This table collects calculated band gap and effective electron mass for 8 crystals that contain arsenic. The calculations used r2SCAN and were carried out in GPAW 26.7.0. All structures had previously been relaxed with PBEsol.

| crystal | structure | band gap (eV) | electron mass (mₑ) |
|---|---|---|---|
| Ca3AsPO8 | R3m | 5.27 | 0.53 |
| Al2AsP | F-43m | 1.77 | 0.32 |
| Al3InAs2P2 | Fmm2 | 1.60 | 0.32 |
| Ga4As3P | Pc | 1.34 | 0.08 |
| Ga2InAsP2 | P3m1 | 1.19 | 0.10 |
| Al4SbAsP2 | Pmm2 | 0.83 | 0.28 |
| In2AsP | P-4m2 | 0.58 | 0.04 |
| Al2GaInSb2As2 | Pm | 0.54 | 0.08 |

The band gap mostly increases along with the effective electron mass, with some exceptions. Al4SbAsP2 is an exception to this: its effective electron mass is larger than that of Ga4As3P (0.28 mₑ against 0.08 mₑ), yet its band gap is smaller (0.83 eV against 1.34 eV). Of the crystals listed, 4 contain indium. Their mean band gap is 0.98 eV, while the others average 2.30 eV.